The following table gathers calculated substitution energy, distance to the site's neighbours and change in volume per atom for 14 tellurium-doped crystals. The calculations were performed in the unnamed code at the HSE06 level.

```json
[
  {"crystal": "HfO2", "crystal structure": "P4_2/nmc", "defect": "Te-doped, cell of 48 atoms", "substitution energy (eV)": 9.41, "mean distance to neighbours (Å)": 2.147, "change in volume (%)": 0.67},
  {"crystal": "GeSe2", "crystal structure": "I-42d", "defect": "Te-doped, cell of 48 atoms", "substitution energy (eV)": 0.46, "mean distance to neighbours (Å)": 2.561, "change in volume (%)": 0.91},
  {"crystal": "ZnGeSb2", "crystal structure": "I-42d", "defect": "Te-doped, cell of 32 atoms", "substitution energy (eV)": 0.42, "mean distance to neighbours (Å)": 2.742, "change in volume (%)": 1.11},
  {"crystal": "Nb3Se4", "crystal structure": "P6_3/m", "defect": "Te-doped, cell of 42 atoms", "substitution energy (eV)": 1.14, "mean distance to neighbours (Å)": 2.824, "change in volume (%)": 1.41},
  {"crystal": "In2Ni3Se2", "crystal structure": "R-3m", "defect": "Te-doped, cell of 28 atoms", "substitution energy (eV)": 0.80, "mean distance to neighbours (Å)": 2.403, "change in volume (%)": 1.44},
  {"crystal": "CdS", "crystal structure": "wurtzite", "defect": "Te-doped, cell of 48 atoms", "substitution energy (eV)": 3.44, "mean distance to neighbours (Å)": 2.845, "change in volume (%)": 1.46},
  {"crystal": "Sn", "crystal structure": "diamond", "defect": "Te-doped, cell of 32 atoms", "substitution energy (eV)": 1.13, "mean distance to neighbours (Å)": 2.999, "change in volume (%)": 1.81},
  {"crystal": "CdHg2Se2S", "crystal structure": "Cmc2_1", "defect": "Te-doped, cell of 36 atoms", "substitution energy (eV)": 0.33, "mean distance to neighbours (Å)": 2.783, "change in volume (%)": 1.81},
  {"crystal": "Zn2Si2As3P", "crystal structure": "C2", "defect": "Te-doped, cell of 32 atoms", "substitution energy (eV)": 1.77, "mean distance to neighbours (Å)": 2.633, "change in volume (%)": 2.48},
  {"crystal": "Zr2S", "crystal structure": "CdI2 type", "defect": "Te-doped, cell of 27 atoms", "substitution energy (eV)": 3.08, "mean distance to neighbours (Å)": 2.741, "change in volume (%)": 2.68},
  {"crystal": "NbS", "crystal structure": "NiAs type", "defect": "Te-doped, cell of 36 atoms", "substitution energy (eV)": 2.41, "mean distance to neighbours (Å)": 2.774, "change in volume (%)": 2.72},
  {"crystal": "SrCuO2", "crystal structure": "P4/mmm", "defect": "Te-doped, cell of 32 atoms", "substitution energy (eV)": -0.38, "mean distance to neighbours (Å)": 1.967, "change in volume (%)": 3.40},
  {"crystal": "Nb3S4", "crystal structure": "P6_3/m", "defect": "Te-doped, cell of 28 atoms", "substitution energy (eV)": 2.44, "mean distance to neighbours (Å)": 2.761, "change in volume (%)": 3.72},
  {"crystal": "CuPN2", "crystal structure": "I-42d", "defect": "Te-doped, cell of 32 atoms", "substitution energy (eV)": 6.40, "mean distance to neighbours (Å)": 2.371, "change in volume (%)": 6.07}
]
```

The change in volume per atom ranges from 0.67 % for Te-doped HfO2 to 6.07 % for Te-doped CuPN2. Knowing the change in volume per atom of a crystal in this set would tell one little about its substitution energy. All defects considered are neutral. Their energies are taken with respect to exchange of atoms with the pure elements.